**Crystals that contain potassium and their density, band gap and mean nearest-neighbour distance**

Let's start with the table. It has 7 crystals that contain potassium, and the density, band gap and mean nearest-neighbour distance for each come from calculations with SCAN+rVV10 in VASP 6.6.1.

```
crystal            structure  density (g/cm³)  band gap (eV)  mean nearest-neighbour distance (Å)
KC2                   I4/mmm              1.6          0.000                                 1.83
KN2                   I4/mmm              2.1          0.000                                 1.68
KO2                   I4/mmm              2.5          0.000                                 1.76
KNbO3                    R3m              4.6          2.692                                 2.06
KNbO3                   P4mm              4.7          1.979                                 2.09
KIn3Sb2Te2             P-4m2              4.7          0.228                                 2.89
KTaO3       cubic perovskite              7.1          2.550                                 2.15
```

The mean nearest-neighbour distance spans from 1.68 Å for KN2 up to 2.89 Å for KIn3Sb2Te2. Now compare mean nearest-neighbour distance with density: crystals with a larger mean nearest-neighbour distance mostly have a higher density too. Not every crystal fits, though. KC2 has a mean nearest-neighbour distance of 1.83 Å against 1.68 Å for KN2, but its density, at 1.6 g/cm³, is lower than the 2.1 g/cm³ of KN2.